The following table gives calculated values of maximum gap near the Fermi level, distance to the site's neighbours and change in volume per atom for 9 point defects in crystals that contain selenium. All values were obtained with PBE+D3(BJ) in VASP.

```
crystal      crystal structure                                          defect  max. gap near the Fermi level (eV)  mean distance to neighbours (Å)  change in volume (%)
BiSb3Te2Se4                 Pm                      Pb-doped, cell of 30 atoms                               0.324                           2.9438                 −0.15
HfSeS                     P3m1                      Br-doped, cell of 27 atoms                               0.622                           2.7837                  0.96
Se                      P3_221                                        5.56% Te                               0.243                           2.6257                  1.95
WMoSe2S2                 P-6m2                       P-doped, cell of 24 atoms                               0.473                           2.4304                 −0.90
Mo2TeSe3                  P3m1                      Br-doped, cell of 24 atoms                               0.426                           2.6279                  0.08
Sb2TeSe2                  R-3m                                        12.5% Mg                               0.474                           2.8729                 −2.51
In4Se3S                   P3m1  25% Pb, +1% biaxial strain in the (0001) plane                               0.521                           2.9269                 −1.63
SiSe2                   P2_1/c                                        6.25% Cl                               0.634                           2.6121                  2.00
WMoTeSe3                  P3m1                       P-doped, cell of 36 atoms                               0.329                           2.4138                 −1.17
```

The maximum gap near the Fermi level and the change in volume per atom show no discernible correlation here.